For 9 sheets that contain hafnium, the table gives the electron affinity and energy above the bulk as calculated in VASP at the PBE+D3(BJ) level.

| crystal | form | electron affinity (eV) | energy above the bulk (J/m²) |
|---|---|---|---|
| ZrHf2Se6 | 3 layers | 5.1 | 0.456 |
| HfTeS | single layer | 5.2 | 0.423 |
| Hf4TiSe10 | single layer | 5.2 | 0.449 |
| HfPt2S6 | single layer | 4.7 | 0.457 |
| ZrHf3Se8 | 2 layers | 5.1 | 0.464 |
| Hf2TiS6 | 2 layers | 5.6 | 0.445 |
| HfSn2SeS5 | single layer | 5.5 | 0.336 |
| LiHf2CuSe5 | single layer | 4.2 | 0.543 |
| Hf3SeS5 | 2 layers | 5.2 | 0.413 |

The electron affinity is largest for Hf2TiS6, at 5.6 eV, and smallest for LiHf2CuSe5, at 4.2 eV. The energy above the bulk and the electron affinity tend to move in opposite directions: a higher energy above the bulk usually comes with a smaller electron affinity. Hf2TiS6 and Hf3SeS5 go against this tendency. Hf2TiS6 has the higher energy above the bulk (0.445 J/m² against 0.413 J/m²), yet its electron affinity is larger: 5.6 eV against 5.2 eV.